### Results for crystals that contain iron: degree of spin polarisation near the Fermi level, net spin moment per atom and density of states near the Fermi level

This table collects 10 crystals that contain iron. Their degree of spin polarisation near the Fermi level, net spin moment per atom and density of states near the Fermi level were calculated with SIESTA at the RPBE level. The structures used here were relaxed beforehand with PBE. No calculation was needed for the mean atomic mass, because it is set by the formula of each crystal.

\begin{tabular}{lrrrrr}
\hline
crystal & structure & mean atomic mass (u) & degree of spin polarisation (\%) & net moment per atom (μB) & DOS within 0.2 eV of the Fermi level (states/eV per atom) \\
\hline
FeNiGe2O6 & R-3 & 35.58 & 100.0 & 0.600 & 0.7 \\
La2AlFeO6 & P4/mmm & 45.66 & 49.7 & 0.298 & 0.3 \\
FeNi & Cccm & 57.27 & 66.4 & 1.655 & 0.9 \\
FeNi & P4mm & 57.27 & 55.9 & 1.631 & 0.7 \\
FeNiSi2O6 & R-3 & 26.67 & 100.0 & 0.600 & 0.5 \\
LaFeSO2 & P4/mmm & 51.76 & 56.0 & 0.683 & 0.5 \\
Sc2MnFeO6 & R3 & 29.67 & 100.0 & 0.100 & 0.4 \\
Fe4Ni3 & C2/m & 57.07 & 65.4 & 1.776 & 1.0 \\
FeNi & P4/mmm & 57.27 & 65.6 & 1.616 & 1.2 \\
FeNiC2O6 & R-3 & 23.46 & 100.0 & 0.600 & 0.5 \\
\hline
\end{tabular}

As a rule of thumb for this set, the larger the net spin moment per atom, the higher the density of states near the Fermi level, with some exceptions. An example that goes the other way: the net spin moment per atom of FeNi (Cccm) (1.655 μB) is larger than that of FeNi (P4/mmm) (1.616 μB), and still FeNi (Cccm) has a lower density of states near the Fermi level, 0.9 states/eV per atom compared with 1.2 states/eV per atom.